### Calculated formation energy and shear modulus for crystals of space group Pmma

The table lists 11 crystals of space group Pmma together with their formation energy and shear modulus. All values were calculated with PBEsol in the unnamed code.

\begin{tabular}{lrr}
\hline
crystal & formation energy (eV/atom) & shear modulus (GPa) \\
\hline
TaNbN2 & -1.2879 & 221.8 \\
TaMoN2 & -0.8216 & 187.6 \\
TaVB4 & -0.7321 & 229.9 \\
TaNbC2 & -0.5623 & 156.9 \\
VWB4 & -0.4579 & 191.3 \\
TaNbPd2 & -0.3310 & 52.8 \\
Li2ZnAl & -0.2172 & 42.1 \\
ZrTaV4 & -0.0198 & 22.8 \\
SiGe & 0.0117 & 55.9 \\
CoW & 0.0144 & 109.3 \\
SrCa & 0.0153 & 8.4 \\
\hline
\end{tabular}

For most crystals here, the formation energy and the shear modulus change in opposite directions. A higher formation energy usually comes with a lower shear modulus. Not every pair fits. Compare CoW (formation energy 0.0144 eV/atom, shear modulus 109.3 GPa) with Li2ZnAl (formation energy −0.2172 eV/atom, shear modulus 42.1 GPa). The formation energy is higher for CoW, and yet the shear modulus is higher.